**Surface energy and work function across films with (10-10) faces**

This memo reports surface energy and work function for 12 films with (10-10) faces. All values come from PBEsol calculations in GPAW 26.7.0.

```
crystal          crystal structure    film  surface energy (J/m²)  work function (eV)
W2Mo(10-10)              CdI2 type  15.4 Å                   3.69               4.407
NbW2(10-10)              CdI2 type  15.6 Å                   3.65               4.273
Ru(10-10)                      hcp  18.6 Å                   3.42               4.888
AlIr2Si2(10-10)              P-3m1  10.7 Å                   2.08               4.960
TiPdGe(10-10)                P-62m  15.1 Å                   2.03               4.528
YGaPt(10-10)                 P-62m  18.9 Å                   1.65               3.374
Sc(10-10)                      hcp  11.4 Å                   1.32               3.606
FeSe(10-10)              NiAs type   9.7 Å                   0.80               4.955
LiMg2(10-10)                 P-3m1   8.2 Å                   0.65               3.529
Na3Bi(10-10)              P6_3/mmc  14.0 Å                   0.63               3.164
MnZnSe2(10-10)               P-3m1   9.8 Å                   0.50               4.994
In(10-10)                      hcp   8.7 Å                   0.43               4.091
```

The work function ranges from 3.164 eV for Na3Bi(10-10) up to 4.994 eV for MnZnSe2(10-10). The surface energy gives no useful indication of the work function here.